# Calculated minimum direct gap, formation energy and volume per atom for crystals of space group F-43m

For 13 crystals of space group F-43m, the table gives the minimum direct gap, formation energy and volume per atom as calculated in VASP 6.6.1 at the PBE level.

```json
[
  {"crystal": "MgZnGa4O8", "minimum direct gap (eV)": 2.754, "formation energy (eV/atom)": -1.954, "volume per atom (Å³)": 10.8},
  {"crystal": "NaTiTlF6", "minimum direct gap (eV)": 3.805, "formation energy (eV/atom)": -2.992, "volume per atom (Å³)": 17.2},
  {"crystal": "CaCdCo4O8", "minimum direct gap (eV)": 0.684, "formation energy (eV/atom)": -1.319, "volume per atom (Å³)": 10.9},
  {"crystal": "SrCaHfTiO6", "minimum direct gap (eV)": 2.498, "formation energy (eV/atom)": -3.219, "volume per atom (Å³)": 13.0},
  {"crystal": "KLaMgWO6", "minimum direct gap (eV)": 2.618, "formation energy (eV/atom)": -2.615, "volume per atom (Å³)": 12.6},
  {"crystal": "MgAl4SnO8", "minimum direct gap (eV)": 2.174, "formation energy (eV/atom)": -2.566, "volume per atom (Å³)": 10.8},
  {"crystal": "BaCaZrTiO6", "minimum direct gap (eV)": 2.384, "formation energy (eV/atom)": -3.163, "volume per atom (Å³)": 13.5},
  {"crystal": "NaLaHfTiO6", "minimum direct gap (eV)": 2.394, "formation energy (eV/atom)": -3.103, "volume per atom (Å³)": 12.8},
  {"crystal": "CaZrTiPbO6", "minimum direct gap (eV)": 2.482, "formation energy (eV/atom)": -2.750, "volume per atom (Å³)": 13.2},
  {"crystal": "LaTlCdMoO6", "minimum direct gap (eV)": 1.966, "formation energy (eV/atom)": -1.855, "volume per atom (Å³)": 14.4},
  {"crystal": "CaZnRh4O8", "minimum direct gap (eV)": 0.883, "formation energy (eV/atom)": -1.166, "volume per atom (Å³)": 12.1},
  {"crystal": "Al5AgS8", "minimum direct gap (eV)": 1.356, "formation energy (eV/atom)": -0.950, "volume per atom (Å³)": 18.8},
  {"crystal": "CaZrHfPbO6", "minimum direct gap (eV)": 3.137, "formation energy (eV/atom)": -2.856, "volume per atom (Å³)": 14.3}
]
```

The 3 crystals that contain magnesium have a mean volume per atom of 11.4 Å³, the others a mean of 14.0 Å³. In this table the minimum direct gap and the volume per atom show no clear relation.